Results for crystals of space group P4/nmm that contain fluorine: lattice parameter a and density

Below are the lattice parameter a and density of 9 crystals of space group P4/nmm that contain fluorine. They were calculated with UPET 0.3.1, using PET-MAD-S 1.6+D3(BJ).

| crystal | a (Å) | density (g/cm³) |
|---|---|---|
| CaClF | 3.859 | 3.11 |
| SrClF | 4.100 | 4.02 |
| CaSnF4 | 4.186 | 4.48 |
| BaZnPF | 4.116 | 5.26 |
| BaSnF4 | 4.308 | 5.47 |
| LaOF | 3.907 | 6.22 |
| BaCuTeF | 4.380 | 6.44 |
| BaAgTeF | 4.498 | 6.63 |
| BaAuTeF | 4.619 | 8.39 |

As a tendency, the density was higher for crystals with a larger lattice parameter a. CaSnF4 and LaOF did not follow this tendency. CaSnF4 had the larger lattice parameter a of the two (4.186 Å against 3.907 Å), but its density of 4.48 g/cm³ was lower than the 6.22 g/cm³ of LaOF. For BaCuTeF 4.380 Å, BaAgTeF 4.498 Å, BaAuTeF 4.619 Å, in which one element moved down its group, the lattice parameter a went up at every step.